The table collects PBE results from GPAW for the formation energy and band gap of 16 crystals that contain magnesium. Only the mean atomic mass derives from the formula itself, not from the calculations.

| crystal | structure | mean atomic mass (u) | formation energy (eV/atom) | band gap (eV) |
|---|---|---|---|---|
| LiMgAl | half-Heusler | 19.4 | 0.219 | 0.0 |
| Ba2Mg3ZrHfCo2 | Pm | 81.7 | 0.123 | 0.0 |
| Mg5Al3 | Amm2 | 25.3 | 0.012 | 0.0 |
| MgZn | R-3m | 44.8 | 0.003 | 0.0 |
| MgZn2 | cubic Laves | 51.7 | -0.126 | 0.0 |
| MgPd3N3F3 | Pm | 44.3 | -0.349 | 0.0 |
| Ba3Mg2Hf3Sb10 | Amm2 | 123.0 | -0.390 | 0.0 |
| MgCd3Se4 | P-43m | 84.7 | -0.785 | 1.0 |
| MgScZr6Si8 | C2 | 52.6 | -0.793 | 0.0 |
| MgMnTeO | Pm | 55.7 | -0.918 | 0.0 |
| MgZn3SeS3 | Amm2 | 49.4 | -0.942 | 1.8 |
| Mg3CdS4 | P3m1 | 39.2 | -1.241 | 2.2 |
| MgH4BrClO2 | Cm | 19.5 | -1.304 | 4.4 |
| MgZn2Sn3O6 | P3m1 | 50.6 | -1.328 | 0.8 |
| MgV2GeO8 | Amm2 | 27.2 | -1.965 | 0.8 |
| MgO | P4_2/mnm | 20.2 | -2.595 | 3.4 |

The highest formation energy belongs to LiMgAl, with 0.219 eV/atom. At the other end, the formation energy of MgO is lowest, with -2.595 eV/atom. The data show a broad trend in which the formation energy is lower where the band gap is larger. The tendency does not hold for Mg3CdS4 and MgV2GeO8. With a band gap of 2.2 eV, Mg3CdS4 exceeds MgV2GeO8 (0.8 eV) in this respect, but its formation energy of -1.241 eV/atom is higher than that of MgV2GeO8, which is -1.965 eV/atom. MgZn3SeS3 also departs from the trend. It has the larger band gap (1.8 eV against 0.8 eV for MgZn2Sn3O6), yet its formation energy is higher (-0.942 eV/atom against -1.328 eV/atom).